Using Quantum ESPRESSO with PBE+D3(BJ), we computed the minimum direct gap and volume per atom of 11 crystals of space group R3m. The table gives the values. The mean atomic mass in the table was taken from the formula, not calculated.

```
crystal     minimum direct gap (eV)  mean atomic mass (u)  volume per atom (Å³)
NaHS                            3.3                    19                  16.3
RbClO3                          5.1                    34                  17.9
AlBAs2                          0.6                    47                  18.2
ZnAl2S4                         0.9                    35                  19.1
RbNaBr2O8                       2.2                    33                  21.3
InBSbP                          0.7                    70                  21.6
CdZnS2                          1.3                    60                  22.1
Ga4TeSeS2                       0.4                    69                  24.0
ZnCdSe2                         0.7                    84                  25.4
Al2SbAs                         0.5                    63                  25.8
InBi2SbSe6                      0.3                   113                  26.8
```

As a tendency, a higher mean atomic mass went with a larger volume per atom in this table. An exception to this was found in AlBAs2 compared with RbNaBr2O8: 47 u against 33 u for the mean atomic mass, which is higher for AlBAs2, but 18.2 Å³ against 21.3 Å³ for the volume per atom, which is smaller for AlBAs2. Taking only the 3 crystals that contain selenium gave a mean volume per atom of 25.4 Å³. The other crystals averaged 20.3 Å³.